## Table of elastic constant C33 and elastic constant C11 for crystals of space group P3m1 that contain sulfur

Here are 14 crystals of space group P3m1 that contain sulfur. The columns show elastic constant C33 and elastic constant C11. These are calculated values. The method is LDA, and the program is SIESTA 5.4.2.

```
crystal    C33 (GPa)  C11 (GPa)
CdHgS2         109.8      103.9
In4Se3S         49.1       72.1
PtSeS           67.8      218.7
Cd2HgSeS2       97.1       90.3
In4TeSeS2       48.4       70.9
Ga2CS          178.9      227.7
LiInS2          60.1       74.2
ZnPbS2          81.2       74.6
Ga4TeSeS2       43.3      103.7
GeSnSe2S2       44.7      124.5
LiGaS2          72.2       88.8
Pb3TeSeS        81.9      101.1
ZrSeS           54.7      136.0
LiAlS2          68.2       90.3
```

Ga2CS has the highest elastic constant C11 in the table, at 227.7 GPa. In4TeSeS2 has the lowest, at 70.9 GPa. Compare the elastic constant C11 with the elastic constant C33. No clear pattern appears.

3 of the crystals contain indium. Their mean elastic constant C11 is 72.4 GPa. For the others it is 123.6 GPa. Compare CdHgS2 with Ga4TeSeS2. The elastic constant C11 is almost equal, 103.9 GPa against 103.7 GPa. The elastic constant C33 is not: 109.8 GPa against 43.3 GPa. Here the elastic constant C11 drops steadily: LiAlS2 90.3 GPa, LiGaS2 88.8 GPa, LiInS2 74.2 GPa. The only change is one element, going down its group.